The table below covers 9 crystals that contain lanthanum. For each one it gives the volume per atom and density as I computed them with MACE-MPA-0 in MACE 0.3.16.

| crystal | structure | volume per atom (Å³) | density (g/cm³) |
|---|---|---|---|
| La5AgPb3 | P6_3/mcm | 32.689 | 8.04 |
| LaScTe | P4/nmm | 27.762 | 6.21 |
| LaYCl6 | P-6 | 26.036 | 3.51 |
| Ca2LaPC | P4mm | 24.688 | 3.52 |
| La3Pd3As4 | I-43d | 22.862 | 7.52 |
| Ba2LaNbCu2O8 | P4/mmm | 14.099 | 6.41 |
| La2TiRuO6 | P4/mmm | 12.577 | 6.90 |
| LaSc2FeO6 | I-42m | 12.442 | 5.08 |
| LaScAl2O6 | P-3m1 | 12.005 | 4.62 |

I can't see any clear relation between the volume per atom and the density in this table. For reference, I used density = mean atomic mass / volume per atom, with mass in u and volume in Å³, and a factor of 1.6605 to convert to g/cm³. La2TiRuO6 and LaSc2FeO6 are a good example that a similar volume per atom doesn't mean a similar density. The volume per atom values are 12.577 Å³ and 12.442 Å³, the density values 6.90 g/cm³ and 5.08 g/cm³.